### Calculated ionisation energy and band gap of films that contain tellurium

The table lists the ionisation energy and band gap of 13 films that contain tellurium, calculated with PW91 in GPAW. All structures used here had previously been relaxed with PBE.

```
crystal              crystal structure                     film  ionisation energy (eV)  band gap (eV)
Pb3TeSe2(100)                     Immm                    8.9 Å                    4.48            0.9
Sc2GeTe2Se2(100)                  Imm2                    8.5 Å                    4.69            0.6
PbTe(110)                    rock salt                   18.6 Å                    4.83            0.8
Ge2SnTe2Se(11-20)                 P3m1                    4.2 Å                    4.84            0.8
K6Au6Ge3Te4Se8(010)                  –  10 Å, Te at the surface                    4.98            1.3
PdPtTe2(11-20)                     R3m                    4.0 Å                    5.23            0.2
ZnTe(10-10)                   wurtzite                   15.1 Å                    5.25            1.4
CdTe(10-10)                   wurtzite                    8.1 Å                    5.38            1.4
MgZnCd2Te4(010)                     Cm                    6.9 Å                    5.41            1.7
ZnCd3Te2Se2(010)                    Cm                   11.1 Å                    5.46            1.3
MgZnTe2(11-20)                    P3m1                    8.9 Å                    5.67            2.2
Mg2TeS(010)                         Cm                    6.5 Å                    5.72            2.4
MgTe(10-10)                   wurtzite                   12.0 Å                    5.87            2.4
```

Crystals with a higher ionisation energy tend to have a larger band gap as well. The tendency does not hold for PdPtTe2(11-20) and Pb3TeSe2(100): the ionisation energy of PdPtTe2(11-20) is higher (5.23 eV against 4.48 eV), but its band gap, 0.2 eV, is smaller than that of Pb3TeSe2(100), 0.9 eV. For the 4 crystals that contain magnesium, the ionisation energy averages 5.67 eV. The remaining crystals average 5.02 eV.